# Crystals of space group Pm compared by Young's modulus, bulk modulus and formation energy

The table lists the Young's modulus, bulk modulus and formation energy of 7 crystals of space group Pm, calculated with MACE-MPA-0 in MACE 0.3.16. Calculations of this kind do not show whether all of these crystals can be made, and some of them exist only on paper.

```
crystal       Young's modulus (GPa)  bulk modulus (GPa)  formation energy (eV/atom)
NiCuAgSn                         74                  99                       0.036
ZrHfTi2Si4                      237                 155                      −0.799
Zr2TiWSi4                       227                 155                      −0.648
Co2PdPtSiGe3                    161                 149                      −0.412
In3SbAsP                         52                  50                      −0.167
TiPt3Si3Ge                      135                 143                      −0.608
CoPt3Ge4                        144                 150                      −0.428
```

As a rule, the formation energy is lower where the bulk modulus is higher. The tendency does not hold for NiCuAgSn and In3SbAsP. Although NiCuAgSn has a higher bulk modulus (99 GPa against 50 GPa), its formation energy is higher than that of In3SbAsP (0.036 eV/atom against −0.167 eV/atom). If we average over the 3 crystals that contain titanium, we obtain a formation energy of −0.685 eV/atom. The remaining crystals give −0.243 eV/atom. The lowest formation energy belongs to ZrHfTi2Si4 (−0.799 eV/atom), the highest formation energy to NiCuAgSn (0.036 eV/atom).